# Calculated substitution energy, change in volume per atom and distance to the site's neighbours: bismuth-doped crystals

The substitution energy, change in volume per atom and distance to the site's neighbours in the following table are calculated values. They were obtained with PBEsol in VASP 6.6.1 for 11 bismuth-doped crystals.

| crystal | crystal structure | defect | substitution energy (eV) | change in volume (%) | mean distance to neighbours (Å) |
|---|---|---|---|---|---|
| WO3 | P4/ncc | Bi-doped, cell of 32 atoms | 7.88 | 0.364 | 2.0608 |
| Mg3Zn2O5 | I4/mmm | Bi-doped, cell of 50 atoms | 6.94 | 4.821 | 2.3141 |
| Sr2ZrSnO6 | I4/m | Bi-doped, cell of 30 atoms | 5.97 | 0.097 | 2.7281 |
| Ba2TiSnO6 | P4mm | Bi-doped, cell of 40 atoms | 2.83 | 2.468 | 2.1782 |
| Cd2HgTe2S | P3m1 | Bi-doped, cell of 24 atoms | 1.10 | -0.085 | 2.8128 |
| ScAuSn | half-Heusler | Bi-doped, cell of 24 atoms | 0.92 | 1.077 | 2.8618 |
| Sn4Pb2Te3Se3 | P2/m | Bi-doped, cell of 24 atoms | 0.77 | 0.144 | 3.1001 |
| RuSb2 | Pnnm | Bi-doped, cell of 24 atoms | 0.60 | 0.736 | 2.9064 |
| Mg8SiGe3 | Pm-3m | Bi-doped, cell of 24 atoms | 0.53 | 3.046 | 2.9430 |
| MgSnSb2 | R3m | Bi-doped, cell of 28 atoms | 0.49 | 0.726 | 3.0331 |
| InSb | zinc blende | Bi-doped, cell of 32 atoms | 0.28 | 0.601 | 2.8882 |

The highest substitution energy in the table belongs to Bi-doped WO3 and the lowest substitution energy to Bi-doped InSb. The substitution energy and the distance to the site's neighbours tend to move in opposite directions in this table, although not every pair of crystals follows the pattern.

One exception is Bi-doped Sn4Pb2Te3Se3, whose substitution energy of 0.77 eV is higher than the 0.28 eV of Bi-doped InSb, whilst its distance to the site's neighbours, 3.1001 Å, is larger than 2.8882 Å. On average, the substitution energy is 5.91 eV for the 4 crystals that contain oxygen. For the remaining crystals it is 0.67 eV.